Using PBE in SIESTA, we computed the elastic constant C33, Debye temperature and band gap of 20 crystals that contain lithium. The table summarizes what came out.

```json
[
  {"crystal": "KLiS (P6_3/mmc)", "C33 (GPa)": 38.37, "elastic Debye temperature (K)": 378, "band gap (eV)": 2.8},
  {"crystal": "RbLiS (P6_3/mmc)", "C33 (GPa)": 40.24, "elastic Debye temperature (K)": 283, "band gap (eV)": 2.4},
  {"crystal": "CsLiS (P6_3/mmc)", "C33 (GPa)": 48.74, "elastic Debye temperature (K)": 241, "band gap (eV)": 2.4},
  {"crystal": "Li2PtH4 (I4/mmm)", "C33 (GPa)": 67.26, "elastic Debye temperature (K)": 273, "band gap (eV)": 1.9},
  {"crystal": "Li2ZrN2 (P-3m1)", "C33 (GPa)": 183.82, "elastic Debye temperature (K)": 778, "band gap (eV)": 1.7},
  {"crystal": "Li2SnN2 (P-3m1)", "C33 (GPa)": 181.02, "elastic Debye temperature (K)": 619, "band gap (eV)": 1.6},
  {"crystal": "LiCoO2 (R-3m)", "C33 (GPa)": 214.61, "elastic Debye temperature (K)": 694, "band gap (eV)": 0.9},
  {"crystal": "LiInSe2 (R-3m)", "C33 (GPa)": 62.56, "elastic Debye temperature (K)": 276, "band gap (eV)": 0.8},
  {"crystal": "LiBiO3 (R-3)", "C33 (GPa)": 75.34, "elastic Debye temperature (K)": 256, "band gap (eV)": 0.8},
  {"crystal": "Li3As (P6_3/mmc)", "C33 (GPa)": 83.46, "elastic Debye temperature (K)": 469, "band gap (eV)": 0.7},
  {"crystal": "Li5GaTeN2 (P4/mmm)", "C33 (GPa)": 135.21, "elastic Debye temperature (K)": 348, "band gap (eV)": 0.5},
  {"crystal": "Li2NiH4 (I4/mmm)", "C33 (GPa)": 76.07, "elastic Debye temperature (K)": 421, "band gap (eV)": 0.3},
  {"crystal": "Li6CS (P-6m2)", "C33 (GPa)": 92.08, "elastic Debye temperature (K)": 580, "band gap (eV)": 0.0},
  {"crystal": "LiHgO (P4/mmm)", "C33 (GPa)": 276.17, "elastic Debye temperature (K)": 289, "band gap (eV)": 0.0},
  {"crystal": "Li3AuBr4 (I4/mmm)", "C33 (GPa)": 37.29, "elastic Debye temperature (K)": 187, "band gap (eV)": 0.0},
  {"crystal": "Li2MgSb (P4/mmm)", "C33 (GPa)": 66.52, "elastic Debye temperature (K)": 371, "band gap (eV)": 0.0},
  {"crystal": "Li2MgSn (P4/mmm)", "C33 (GPa)": 33.31, "elastic Debye temperature (K)": 308, "band gap (eV)": 0.0},
  {"crystal": "Li2Ag (R3m)", "C33 (GPa)": 56.44, "elastic Debye temperature (K)": 217, "band gap (eV)": 0.0},
  {"crystal": "Li6SeC (P-6m2)", "C33 (GPa)": 87.34, "elastic Debye temperature (K)": 427, "band gap (eV)": 0.0},
  {"crystal": "Li2La (P6/mmm)", "C33 (GPa)": 41.57, "elastic Debye temperature (K)": 216, "band gap (eV)": 0.0}
]
```

Of the crystals listed, LiHgO has the highest elastic constant C33 (276.17 GPa) and Li2MgSn has the lowest elastic constant C33 (33.31 GPa). The table shows a positive tendency between Debye temperature and elastic constant C33. A higher Debye temperature mostly comes with a higher elastic constant C33. A counterexample: KLiS (Debye temperature 378 K, elastic constant C33 38.37 GPa) and LiBiO3 (Debye temperature 256 K, elastic constant C33 75.34 GPa). The Debye temperature of KLiS is higher, yet its elastic constant C33 is lower. A second exception is Li3As, which has a higher Debye temperature than LiHgO (469 K against 289 K), yet its elastic constant C33 is lower than that of LiHgO (83.46 GPa against 276.17 GPa). For the 3 crystals that contain oxygen, the mean elastic constant C33 comes to 188.71 GPa. For all others it comes to 78.31 GPa.